## Computed mean nearest-neighbour distance, formation energy and band gap of selected crystals that contain aluminium

This table gives mean nearest-neighbour distance, formation energy and band gap for 19 crystals that contain aluminium. None of these values are measured. They come from r2SCAN+D3(BJ) calculations carried out in GPAW 26.7.0.

| crystal | mean nearest-neighbour distance (Å) | formation energy (eV/atom) | band gap (eV) |
|---|---|---|---|
| AlSb (wurtzite) | 2.6566 | -0.23 | 1.4 |
| Al3SbAs2 (P3m1) | 2.4827 | -0.44 | 1.1 |
| AlHO2 (Cmc2_1) | 1.4377 | -2.49 | 6.2 |
| AlBN2 (Pmm2) | 1.5426 | -0.94 | 3.0 |
| Al4Sb3As (P3m1) | 2.5791 | -0.29 | 0.8 |
| AlSb (rock salt) | 2.8455 | 0.03 | 0.0 |
| ScAlCl6 (R3) | 2.3487 | -2.15 | 4.2 |
| Al3Ga5Se8 (P3m1) | 2.4504 | -0.74 | 1.4 |
| AlP (WC type) | 2.5405 | -0.15 | 0.0 |
| AlP (P4_2/mnm) | 2.3462 | -0.66 | 2.2 |
| Al3GaAs2P2 (P3m1) | 2.3945 | -0.61 | 1.7 |
| AlGa3Sb4 (P3m1) | 2.6408 | -0.22 | 0.6 |
| Al3BN4 (P-43m) | 1.7350 | -1.33 | 4.0 |
| AlCd2AuSe4 (I-42m) | 2.4830 | -0.64 | 0.7 |
| AlSb (zinc blende) | 2.6593 | -0.24 | 1.5 |
| Li4AlGa3C4 (P-43m) | 2.1257 | -0.04 | 1.5 |
| AlGaTe2 (P3m1) | 2.5720 | -0.44 | 0.9 |
| Al4SbAs3 (I-42m) | 2.4774 | -0.49 | 1.5 |
| Al2AsP (R3m) | 2.3862 | -0.66 | 1.7 |

The band gap and the formation energy tend to move in opposite directions here: a larger band gap usually comes with a lower formation energy. The trend does not hold for Li4AlGa3C4 and AlCd2AuSe4. The band gap is 1.5 eV for Li4AlGa3C4 and 0.7 eV for AlCd2AuSe4, while the formation energy is -0.04 eV/atom and -0.64 eV/atom respectively, so the formation energy of Li4AlGa3C4 is higher. Of the crystals in the table, 7 contain antimony. Their mean formation energy is -0.27 eV/atom, while the others average -0.90 eV/atom.